**Crystals that contain zinc and their calculated minimum direct gap, Young's modulus and elastic constant C44**

Calculations with PBEsol in SIESTA supply the minimum direct gap, Young's modulus and elastic constant C44 of 10 crystals that contain zinc, and these values make up the table below. The mean atomic mass requires no calculation of the kind described above, since it is fixed by the formula.

| crystal | minimum direct gap (eV) | mean atomic mass (u) | Young's modulus (GPa) | C44 (GPa) |
|---|---|---|---|---|
| Zn2PI (P3m1) | 0.912 | 72 | 36.87 | 4.2 |
| ZnCdCl4 (I-4) | 3.510 | 53 | 10.90 | 7.5 |
| Zn2CdHgSe4 (P3m1) | 0.210 | 95 | 41.73 | 11.7 |
| ZnHg2S3 (P3m1) | 0.216 | 94 | 44.92 | 15.3 |
| ZnCd3Te4 (P-43m) | 0.897 | 114 | 40.08 | 19.9 |
| Zn4TeS3 (P3m1) | 0.289 | 61 | 67.71 | 20.0 |
| ZnCd3Se4 (P-43m) | 0.783 | 90 | 39.05 | 20.4 |
| ZnS (R3m) | 2.416 | 49 | 88.48 | 29.6 |
| LiZnP (half-Heusler) | 1.708 | 34 | 132.41 | 58.9 |
| ZnWN2 (P6_3/mmc) | 1.652 | 69 | 394.16 | 104.1 |

A higher elastic constant C44 is generally accompanied by a higher Young's modulus in this table. The tendency does not hold in every case. Compare ZnCd3Se4 and ZnHg2S3: the former has the higher elastic constant C44 (20.4 GPa against 15.3 GPa), but its Young's modulus is lower (39.05 GPa against 44.92 GPa). The Young's modulus ranges from 10.90 GPa for ZnCdCl4 to 394.16 GPa for ZnWN2.